### Table of effective electron mass, formation energy and band gap for crystals that contain phosphorus

We calculate the effective electron mass, formation energy and band gap of 7 crystals that contain phosphorus with LDA in CP2K 2026.2, and the table below gives the results. We add the mean atomic mass from the formula. It is not a result of the calculations.

| crystal | structure | electron mass (mₑ) | formation energy (eV/atom) | mean atomic mass (u) | band gap (eV) |
|---|---|---|---|---|---|
| Ga2In3P5 | R3m | 0.067 | −0.2685 | 63.88 | 0.5 |
| Al3Ga5As5P3 | P3m1 | 0.102 | −0.4180 | 56.07 | 0.9 |
| AlGa2SbP2 | Imm2 | 0.169 | −0.3139 | 58.36 | 0.7 |
| Al4GaP5 | R3m | 0.325 | −0.5958 | 33.25 | 1.4 |
| AlGa2P2N | I-4m2 | 0.154 | −0.4258 | 40.40 | 0.6 |
| Al4As3P | Pmm2 | 0.361 | −0.5293 | 45.46 | 1.3 |
| Al2GaIn3P6 | P3m1 | 0.125 | −0.3619 | 54.50 | 0.8 |

Al4GaP5 has the largest band gap in the table, 1.4 eV, and Ga2In3P5 has the smallest band gap, 0.5 eV. In most cases, a larger band gap goes with a lower formation energy. Al2GaIn3P6 and AlGa2P2N go against this tendency. The band gap of Al2GaIn3P6 is larger (0.8 eV against 0.6 eV), yet its formation energy is higher (−0.3619 eV/atom against −0.4258 eV/atom).